Computed densities of states near the Fermi level of selected crystals that contain germanium

For this report I calculated the densities of states near the Fermi level of 10 crystals that contain germanium, using LDA in FLEUR, and the results are gathered in the table below. The geometries come from an earlier relaxation with r2SCAN. The mean atomic mass in the table is not a calculated result, as it follows directly from the chemical formula.

| crystal | DOS within 0.2 eV of the Fermi level (states/eV per atom) | mean atomic mass (u) |
|---|---|---|
| Ti2TaPd3Ge3 (Amm2) | 0.51 | 90 |
| NiPdGe4 (R-3m) | 0.39 | 76 |
| ZrTi3Si3Ge (Pm) | 0.39 | 49 |
| TaGe2 (P6_222) | 0.38 | 109 |
| NiGe (Pnma) | 0.29 | 66 |
| TaSiGe (F222) | 0.28 | 94 |
| NiIr3Si3Ge (Pm) | 0.26 | 99 |
| BaCuGe3 (I4mm) | 0.23 | 84 |
| WMoSi2Ge2 (Cmmm) | 0.16 | 80 |
| CdGeSe2 (P4/mmm) | 0.14 | 86 |

The density of states near the Fermi level ranges from 0.14 states/eV per atom for CdGeSe2 up to 0.51 states/eV per atom for Ti2TaPd3Ge3. I could not find a clear connection between the mean atomic mass and the density of states near the Fermi level in these results. For the 3 crystals that contain tantalum, the average density of states near the Fermi level comes to 0.39 states/eV per atom, against 0.27 states/eV per atom for the remaining crystals.